Crystals of space group C2/m: minimum direct gaps

This section reports minimum direct gaps of 14 crystals of space group C2/m, computed with PBE in FLEUR MaX-R8.1. Unlike the other columns, the mean atomic mass is obtained from the formula and not computed.

```
crystal     minimum direct gap (eV)  mean atomic mass (u)
CdSnO3                          0.4                    56
YSc6InN8                        0.4                    37
Sc5AlN6                         0.7                    28
Pb6Te5Se                        0.8                   163
Sc5GaN6                         0.8                    32
Y6AlGaN8                        0.9                    46
Sc5InN6                         1.0                    35
Y4AlN5                          1.1                    45
ZrZnTl2S4                       1.1                    87
NaLi2Bi3S6                      1.5                    71
LaNbPb2O6                       2.1                    74
Zr3GeO8                         2.2                    40
Mg2ZnO3                         3.1                    27
Cs4RbF5                         5.5                    71
```

Replacing one element by the next one down its group increases the minimum direct gap at every step: Sc5AlN6 0.7 eV, Sc5GaN6 0.8 eV, Sc5InN6 1.0 eV. In these data the mean atomic mass is not a useful indicator of the minimum direct gap. The 6 crystals that contain nitrogen have a mean minimum direct gap of 0.8 eV. For the others the mean is 2.1 eV.

The results say nothing about whether every crystal listed can be produced. Some of them exist only on paper.